### Values of Fermi velocities for a set of crystals of two elements

The Fermi velocities of 11 crystals of two elements were computed at the LDA level with PySCF. The table below collects the results. Keep in mind where the structures come from. They were relaxed earlier with PBEsol. Unlike the other columns, the mean atomic mass needs no calculation. The formula gives it.

```
crystal             mean Fermi velocity (×10⁵ m/s)  mean atomic mass (u)
CrTe (NiAs type)                             3.681                  89.8
TiPd3 (Cu3Au type)                           2.605                  91.8
NbN (rock salt)                              9.019                  53.5
YTl3 (Cu3Au type)                            7.364                 175.5
Hf2Au (I4/mmm)                               4.892                 184.7
BP (NiAs type)                              10.367                  20.9
BaAu2 (P6/mmm)                               6.985                 177.1
LaC2 (I4/mmm)                                8.468                  54.3
LuTl3 (Cu3Au type)                           7.542                 197.0
PdSe (NiAs type)                             4.877                  92.7
TaN (rock salt)                             10.673                  97.5
```

In this table, knowing the mean atomic mass of a crystal tells you little about its Fermi velocity. The two are not clearly linked. For TaN the Fermi velocity is 10.673 ×10⁵ m/s. No crystal in the table goes above that. For TiPd3 it is 2.605 ×10⁵ m/s, and none goes below.